For 7 films with (110) faces, the band gap and electron affinity were calculated with LDA using CP2K, and the results are collected in the following table. Before these calculations, the structures were relaxed with a different method, r2SCAN.

| crystal | crystal structure | film | band gap (eV) | electron affinity (eV) |
|---|---|---|---|---|
| ZrO2(110) | I4_1/amd | 7.1 Å | 3.147 | 3.089 |
| ZnO(110) | zinc blende | 11.3 Å | 1.059 | 5.233 |
| ScAlN2(110) | P4/mmm | 15.0 Å | 1.032 | 2.906 |
| LaSO(110) | Cmce | 8.0 Å | 1.788 | 2.053 |
| AlCuS2(110) | I-42d | 3.7 Å | 2.703 | 3.328 |
| Zn2CdS3(110) | Cmc2_1 | 11.7 Å | 1.929 | 4.167 |
| RbKIBr(110) | P4/mmm | 13.8 Å | 3.833 | 2.170 |

No clear relation between the electron affinity and the band gap is apparent in this table. Among all entries, the largest band gap is found for RbKIBr(110) and the smallest band gap for ScAlN2(110), with values of 3.833 eV and 1.032 eV respectively.